### Bulk modulus, maximum zone-centre phonon frequency without LO shift and linear thermal expansion coefficient at 300 K of crystals of space group R3m: calculated values

The bulk modulus, maximum zone-centre phonon frequency without LO shift and linear thermal expansion coefficient at 300 K of 10 crystals of space group R3m have been calculated with PBEsol, using Quantum ESPRESSO. The results are collected in the following table.

```
crystal,bulk modulus (GPa),"max. phonon at Γ, no LO shift (cm⁻¹)",linear thermal expansion at 300 K (×10⁻⁶/K)
MgHgS2,58,328.0,3.04
AlBPN,171,858.9,3.14
CdHgS2,61,290.5,3.54
YScN2,131,594.3,3.84
MgCdS2,59,333.6,4.37
MgCdSe2,49,276.6,4.52
MgGeN2,138,821.9,5.41
MgZnSeS,60,350.0,6.70
ZnCdTe2,45,177.7,7.19
ZnCdTeSe,49,183.7,7.40
```

A tendency is seen for the maximum zone-centre phonon frequency without LO shift to rise with the bulk modulus: a higher bulk modulus mostly goes with a higher maximum zone-centre phonon frequency without LO shift. Against the trend, a higher bulk modulus is found for CdHgS2 than for MgCdS2 (61 GPa and 59 GPa), whereas the maximum zone-centre phonon frequency without LO shift of CdHgS2 is lower: 290.5 cm⁻¹, compared with 333.6 cm⁻¹.